# Work function and density of states near the Fermi level across films that contain tungsten, computed values

Each of the 7 films that contain tungsten in the table was calculated with WC in GPAW, and the columns give the work function and density of states near the Fermi level that came out. We did not relax the structures with the same method. They had been relaxed with r2SCAN before these calculations.

| crystal | crystal structure | film | work function (eV) | DOS within 0.2 eV of the Fermi level (states/eV per atom) |
|---|---|---|---|---|
| WB3(10-10) | R-3m | 7.5 Å | 5.518 | 0.31 |
| W2MoSi6(100) | C2/m | 11.7 Å | 4.441 | 0.40 |
| WMoSi4(100) | Cmmm | 9.0 Å | 4.373 | 0.47 |
| WMoSi3Ge(010) | Amm2 | 4.6 Å | 4.492 | 0.65 |
| IrW(100) | Pmma | 11.1 Å | 5.137 | 0.75 |
| NbW3(010) | Cmmm | 9.0 Å | 4.785 | 0.76 |
| Ta2W2Mo(010) | Cm | 4.5 Å | 4.655 | 1.19 |

For this set of crystals there is no obvious connection between the work function and the density of states near the Fermi level. The mean work function is 4.490 eV among the 4 crystals that contain molybdenum and 5.147 eV among the rest. In the work function column the two ends are WB3(10-10) and WMoSi4(100): WB3(10-10) has the largest work function with 5.518 eV, and WMoSi4(100) the smallest work function with 4.373 eV.